### Calculated work function and density of states near the Fermi level of films with (11-20) faces

This table reports calculated work function and density of states near the Fermi level for 11 films with (11-20) faces. All values come from PW91 calculations performed in GPAW. The geometries were taken from an earlier relaxation with PBE.

| crystal | crystal structure | film | work function (eV) | DOS within 0.2 eV of the Fermi level (states/eV per atom) |
|---|---|---|---|---|
| PdPtTe2(11-20) | R3m | 8.0 Å | 4.905 | 0.6 |
| GaIr2Pb(11-20) | P-6m2 | 7.9 Å | 4.818 | 0.9 |
| Si3Ge4C(11-20) | P3m1 | 5.7 Å | 4.745 | 0.3 |
| MoSiC2(11-20) | P3m1 | 9.4 Å | 4.562 | 0.4 |
| Al4AuPd(11-20) | R-3m | 6.4 Å | 4.537 | 0.5 |
| Mn2BiSb(11-20) | P-6m2 | 6.3 Å | 4.232 | 0.5 |
| TaNbC2(11-20) | P-6m2 | 9.3 Å | 4.193 | 0.7 |
| NbN(11-20) | WC type | 8.9 Å | 4.109 | 0.6 |
| LuScBiSb(11-20) | R3m | 8.6 Å | 4.087 | 0.3 |
| ZnCd(11-20) | WC type | 5.8 Å | 3.857 | 0.5 |
| TaVC(11-20) | P3m1 | 6.1 Å | 3.632 | 1.0 |

For the crystals listed, density of states near the Fermi level and work function appear to be unrelated, at least in any clear way.